Crystals that contain oxygen: band gap, formation energy and volume per atom

Here we collect the band gap, formation energy and volume per atom of 10 crystals that contain oxygen. The values come from calculations with RPBE, run in VASP. The formula alone gives the mean atomic mass. No calculation is needed for it.

```
crystal     structure  band gap (eV)  formation energy (eV/atom)  mean atomic mass (u)  volume per atom (Å³)
MgO2         I4_1/amd           0.00                     -0.7221                 18.77                  13.4
ScFe2BiO6          R3           1.01                     -1.6412                 46.16                  12.3
HfTiSn2O6      P4/mmm           1.21                     -2.1379                 55.98                  13.6
VO2            rutile           0.00                     -2.1705                 27.65                  10.3
TaO2           rutile           0.00                     -2.4018                 70.98                  12.2
ZrHfSiGeO8        I-4           4.03                     -2.6091                 41.54                  10.6
Al2O3             R3m           3.96                     -2.7356                 20.39                   9.5
BaSrTi2O6       Fm-3m           1.73                     -2.9172                 41.67                  13.0
LaYAl2O6          R32           4.57                     -3.0906                 37.78                  11.1
BaSrZr2O6        Pmm2           3.21                     -3.1036                 50.34                  15.2
```

In most cases, a higher formation energy comes with a smaller band gap. ScFe2BiO6 and VO2 break the pattern. The formation energy is -1.6412 eV/atom for ScFe2BiO6 and -2.1705 eV/atom for VO2. The band gap is 1.01 eV for ScFe2BiO6 and 0.00 eV for VO2, so that of ScFe2BiO6 is larger. Not all of these crystals may be possible to make. The calculations do not settle this, and some exist only on paper.